**Density of states near the Fermi level and Fermi velocity for a set of crystals that contain iodine**

The table below lists the density of states near the Fermi level and Fermi velocity of 8 crystals that contain iodine, calculated with PBE in Quantum ESPRESSO 7.5. The mean atomic mass follows from the formula, so it is not a calculated result.

| crystal | structure | DOS within 0.2 eV of the Fermi level (states/eV per atom) | mean atomic mass (u) | mean Fermi velocity (×10⁵ m/s) |
|---|---|---|---|---|
| Cd2SbI | R-3m | 0.3 | 118.37 | 6.92 |
| Cd2AsI | R-3m | 0.2 | 106.66 | 5.75 |
| Cd2PI | R-3m | 0.2 | 95.67 | 5.12 |
| MgCuPI | P4/mmm | 0.6 | 61.43 | 4.23 |
| Ni2AsI | P-6m2 | 0.7 | 79.80 | 3.68 |
| Ni2PI | Cm | 0.7 | 68.81 | 3.62 |
| MgCuPI | Pmm2 | 0.5 | 61.43 | 3.22 |
| Cu2IN | P-4m2 | 0.7 | 67.00 | 3.00 |

As a rule, though with some exceptions, the crystals with the higher Fermi velocities have the lower densities of states near the Fermi level. For Ni2AsI (Fermi velocity 3.68 ×10⁵ m/s, density of states near the Fermi level 0.7 states/eV per atom) and MgCuPI (Pmm2) (Fermi velocity 3.22 ×10⁵ m/s, density of states near the Fermi level 0.5 states/eV per atom), the tendency fails: the higher Fermi velocity belongs to Ni2AsI, yet its density of states near the Fermi level is higher. Averaged over the 3 crystals that contain cadmium, the density of states near the Fermi level is 0.2 states/eV per atom, compared with 0.6 states/eV per atom for the rest.